**Calculated density, bulk modulus and Debye temperature of crystals that contain indium**

With MACE-MPA-0 in MACE 0.3.16, the density, bulk modulus and Debye temperature were calculated for 17 crystals that contain indium, and the table collects the results.

```
crystal,structure,density (g/cm³),bulk modulus (GPa),elastic Debye temperature (K)
InCu9SnSb,P4mm,8.82,106.4,261.65
In4AuPdSb4,C222,8.02,49.3,128.31
Al3In3WO12,R3,6.19,154.2,318.64
LaInTeO,R3m,6.10,53.5,197.98
ScAlIn2O6,R3,5.66,169.8,542.19
In6Sb2As2PN,P1,5.58,54.6,217.12
Ga2InBSb4,P3m1,5.51,51.8,222.26
In5Sb2As3,I-4m2,5.38,46.4,194.57
GaIn5SbAs5,Cm,5.30,49.9,218.77
GaIn3As4,P3m1,5.22,52.7,231.77
LiInSn,half-Heusler,5.15,30.6,150.78
AlGaIn2Sb4,P-4m2,5.14,45.4,207.95
AlGaIn2Sb2As2,Fmm2,5.04,49.6,226.26
Al2Ga3InSb4As2,Cm,4.89,51.5,250.29
Al3Ga2InSb6,Pm,4.78,48.9,235.80
AlGaIn3As2P3,Pm,4.48,66.2,286.03
Sc2AlInN4,P-4m2,4.33,137.6,457.50
```

The bulk modulus and the Debye temperature tend to increase together across the table. A counterexample is LaInTeO, whose bulk modulus of 53.5 GPa is higher than the 48.9 GPa of Al3Ga2InSb6, while its Debye temperature, 197.98 K, is lower than the 235.80 K found for Al3Ga2InSb6. In6Sb2As2PN and Al2Ga3InSb4As2 form another exception. Although the bulk modulus of In6Sb2As2PN is higher (54.6 GPa against 51.5 GPa), its Debye temperature is lower (217.12 K against 250.29 K). A mean Debye temperature of 352.94 K holds for the 3 crystals that contain oxygen, and one of 234.93 K for the others. At the extremes of Debye temperature stand ScAlIn2O6 with 542.19 K and In4AuPdSb4 with 128.31 K.

Such calculations leave open whether each crystal here can actually be made, and a few are known only on paper.